Electron affinity, ionisation energy and band gap across films that contain chlorine

What the table holds is the electron affinity, ionisation energy and band gap of 7 films that contain chlorine, and every value comes from an HSE06@PBE calculation run in GPAW. Before any of these calculations, the crystal structures had been relaxed with PBE, which is another method.

| crystal | crystal structure | film | electron affinity (eV) | ionisation energy (eV) | band gap (eV) |
|---|---|---|---|---|---|
| CsNaCl2(11-20) | R-3m | 4.4 Å | 1.19 | 6.93 | 5.74 |
| CsTlBrCl(110) | P4mm | 6.9 Å | 1.38 | 5.84 | 4.46 |
| BaCl2(010) | Pnma | 9.4 Å | 1.52 | 7.86 | 6.34 |
| Sr2IBrCl2(11-20) | R3m | 4.8 Å | 1.99 | 7.06 | 5.07 |
| Rb2TeCl6(111) | Fm-3m | 12.2 Å | 3.24 | 6.76 | 3.52 |
| BiSeCl(010) | Pnma | 6.2 Å | 4.07 | 6.26 | 2.19 |
| Ag2BrCl(11-20) | R-3m | 8.1 Å | 4.36 | 6.84 | 2.48 |

Most of the time, the crystal with the larger electron affinity is the one with the smaller band gap. Take BaCl2(010) and CsNaCl2(11-20), though. The electron affinity of BaCl2(010) is larger, 1.52 eV to 1.19 eV, but its band gap, at 6.34 eV, is larger than the 5.74 eV of CsNaCl2(11-20). Nothing in the table has a band gap above that of BaCl2(010), 6.34 eV, or below that of BiSeCl(010), 2.19 eV.